Crystals that contain zinc compared by effective hole mass and formation energy

Values of effective hole mass and formation energy were computed with rev-vdW-DF2 in VASP 6.6.1 for 16 crystals that contain zinc. They are listed below.

```
crystal    structure  hole mass (mₑ)  formation energy (eV/atom)
Zn2GeO3         P3m1            1.95                     -1.2901
ZnSnO2        P2_1/m            1.39                     -1.3441
ZnSnS2         P-6m2            1.23                     -0.5157
CaZnBr4         P2/m            0.90                     -1.6595
ZnGeO2          C2/m            0.88                     -1.2154
Zn2GePbO4       P4mm            0.86                     -1.1435
ZnPbO2        P4/nmm            0.81                     -1.2024
ZnPb2O3         P4mm            0.81                     -1.1979
ZnSnO2        P4/nmm            0.68                     -1.3030
MgZn3I8        P-3m1            0.63                     -0.9257
Mg3ZnI8        P-3m1            0.61                     -1.2332
ZnPbS2            Cm            0.45                     -0.5709
ZnSnTe2       Pmn2_1            0.40                     -0.1962
ZnPbTe2         P3m1            0.38                     -0.2642
Zn2SnTe3        P3m1            0.35                     -0.2538
ZnPbSeS         P3m1            0.21                     -0.5202
```

The effective hole mass ranges from 0.21 mₑ for ZnPbSeS to 1.95 mₑ for Zn2GeO3. Crystals with a larger effective hole mass mostly have a lower formation energy. ZnSnS2 has a larger effective hole mass than Mg3ZnI8 (1.23 mₑ against 0.61 mₑ), but its formation energy is higher (-0.5157 eV/atom against -1.2332 eV/atom). Averaged over the 3 crystals that contain germanium, the effective hole mass is 1.23 mₑ, compared with 0.68 mₑ for the remaining crystals.